Calculated minimum optical phonon frequency, density, maximum zone-centre phonon frequency without LO shift and mean nearest-neighbour distance for a set of crystals that contain copper

The table below collects the minimum optical phonon frequency, density, maximum zone-centre phonon frequency without LO shift and mean nearest-neighbour distance of 13 crystals that contain copper, all of which were calculated at the r2SCAN level with the unnamed plane-wave code.

```
crystal             min. optical phonon at Γ (cm⁻¹)  density (g/cm³)  max. phonon at Γ, no LO shift (cm⁻¹)  mean nearest-neighbour distance (Å)
InCuAg2 (I-4m2)                               94.16             9.69                                 167.4                                 2.86
CdCu2SnSe3S (Cm)                              50.30             5.50                                 309.6                                 2.40
TlCu2BSe4 (I-4)                               52.49             6.48                                 509.1                                 2.25
TiTaCu2 (Pmmm)                               115.57            10.27                                 274.9                                 2.65
NiCu2 (fluorite)                             184.63             7.81                                 266.0                                 2.34
GaCuHg2Se4 (I-4)                              28.71             6.96                                 238.9                                 2.48
ScZnCuSe3 (Cm)                                48.33             4.78                                 292.8                                 2.45
Al5Cu3Pt2 (P4/mmm)                            60.55             8.74                                 367.6                                 2.60
BeCu2SiSeS3 (Cm)                             101.71             4.07                                 556.9                                 2.19
AlCuRu2 (Pmm2)                                92.56             9.17                                 349.9                                 2.59
Mg2CuHg3O6 (C2/m)                            -38.48             8.43                                 695.7                                 2.00
ThNaCuS3 (Cmcm)                               48.67             5.06                                 315.2                                 2.51
GaCu3 (Cu3Au type)                           156.62             8.90                                 232.4                                 2.58
```

In most of these crystals a higher density is matched by a larger mean nearest-neighbour distance, although this holds as a tendency rather than a rule. One departure from the trend concerns Mg2CuHg3O6 and ScZnCuSe3. Although the density of Mg2CuHg3O6 is higher, at 8.43 g/cm³ compared with 4.78 g/cm³, its mean nearest-neighbour distance is smaller, 2.00 Å against 2.45 Å. Another case runs against the tendency. Although the density of NiCu2 (7.81 g/cm³) is higher than that of ThNaCuS3 (5.06 g/cm³), its mean nearest-neighbour distance, at 2.34 Å, is smaller than the 2.51 Å found for ThNaCuS3. At one end of the range of mean nearest-neighbour distances stands InCuAg2 with 2.86 Å, at the other Mg2CuHg3O6 with 2.00 Å.

Following common practice, imaginary phonon frequencies are listed as negative numbers in the table, so any negative entry signals that the structure, as given, is not stable.